Calculated values of density and mean nearest-neighbour distance are given for 13 crystals of space group F-43m. The calculations used r2SCAN in the unnamed code.

```
crystal     density (g/cm³)  mean nearest-neighbour distance (Å)
Cu4AuSn               11.17                               2.6043
MgHfTlAg              10.47                               2.9828
SrZrSnPbO6             7.19                               2.2152
KSrLaTeO6              5.43                               2.1582
HfTiO4                 2.98                               1.8298
CaLaAgTeO6             6.05                               2.1392
MgIn4CdO8              6.42                               2.1325
BaCaGaRuO6             6.11                               2.1175
BaSrZrPdO6             6.43                               2.1762
GaFe2Pt               11.81                               2.5810
TiAlIrRu              10.98                               2.6242
LaNbAlPbO6             7.72                               2.0878
BaSrZrHfO6             6.80                               2.2494
```

As a tendency, a higher density goes with a larger mean nearest-neighbour distance. LaNbAlPbO6 and KSrLaTeO6 run against this: LaNbAlPbO6 has the higher density (7.72 g/cm³ against 5.43 g/cm³), yet its mean nearest-neighbour distance is smaller, 2.0878 Å against 2.1582 Å. Values of mean nearest-neighbour distance range from 1.8298 Å for HfTiO4 to 2.9828 Å for MgHfTlAg.